The table below lists the outward shift of the neighbours, maximum atomic spin moment, maximum shift of a host atom and defect formation energy of 13 gallium vacancies. All values were calculated with PBE in Quantum ESPRESSO 7.5.

\begin{tabular}{lrrrrrr}
\hline
crystal & crystal structure & defect & mean outward shift of neighbours (Å) & max. spin moment of an atom (μB) & max. shift of a host atom (Å) & defect formation energy (eV) \\
\hline
AlGaIn2N4 & I-42m & Ga vacancy, cell of 31 atoms & 0.4 & 0.18 & 0.43 & 6.45 \\
GaIn3N4 & Pm & Ga vacancy, cell of 31 atoms & 0.4 & 0.49 & 0.45 & 6.64 \\
Al2GaInN4 & Cm & Ga vacancy (site 1 of 2), cell of 31 atoms & 0.3 & 0.49 & 0.33 & 6.63 \\
YGa2BiO6 & R3 & Ga vacancy (site 1 of 2), cell of 29 atoms & 0.2 & 0.14 & 0.41 & 5.67 \\
GaInCu2O4 & Pmma & Ga vacancy, cell of 31 atoms & 0.2 & 0.24 & 0.24 & 6.16 \\
GaInO3 & R-3 & Ga vacancy, cell of 39 atoms & 0.2 & 0.43 & 0.32 & 8.97 \\
Ga3AlN4 & P-43m & Ga vacancy, cell of 31 atoms & 0.2 & 0.45 & 0.19 & 6.91 \\
ZnGa2O4 & spinel & Ga vacancy, cell of 27 atoms & 0.2 & 0.39 & 0.20 & 8.64 \\
Ga4GeO8 & C2/m & Ga vacancy (6-fold site), cell of 25 atoms & 0.2 & 0.56 & 0.33 & 9.40 \\
AlGaO3 & R3c & Ga vacancy, cell of 39 atoms & 0.2 & 0.42 & 0.23 & 8.44 \\
ScAlGa2O6 & Cm & Ga vacancy (site 2 of 2), cell of 29 atoms & 0.2 & 0.52 & 0.32 & 8.47 \\
AlGa2InO6 & Cm & Ga vacancy (site 2 of 2), cell of 29 atoms & 0.1 & 0.66 & 0.24 & 8.87 \\
Ga3PO7 & R3m & Ga vacancy, cell of 32 atoms & 0.1 & 0.51 & 0.25 & 9.52 \\
\hline
\end{tabular}

The maximum atomic spin moment ranges from 0.14 μB for the Ga vacancy in YGa2BiO6 to 0.66 μB for the Ga vacancy in AlGa2InO6. Across most of the table, the crystals with a higher defect formation energy are also the ones with a larger maximum atomic spin moment.

The Ga vacancy in Al2GaInN4 and the Ga vacancy in ZnGa2O4 are one counterexample. The defect formation energy of the Ga vacancy in ZnGa2O4 (8.64 eV) is higher than that of the Ga vacancy in Al2GaInN4 (6.63 eV), but the maximum atomic spin moment of the Ga vacancy in ZnGa2O4 (0.39 μB) is smaller than that of the Ga vacancy in Al2GaInN4 (0.49 μB). Compare the Ga vacancy in GaInO3 and the Ga vacancy in AlGa2InO6: the defect formation energy is nearly equal (8.97 eV and 8.87 eV), yet the maximum atomic spin moment differs clearly (0.43 μB and 0.66 μB).

Defect energies in this workflow are for neutral defects, where atoms are exchanged with the pure elements.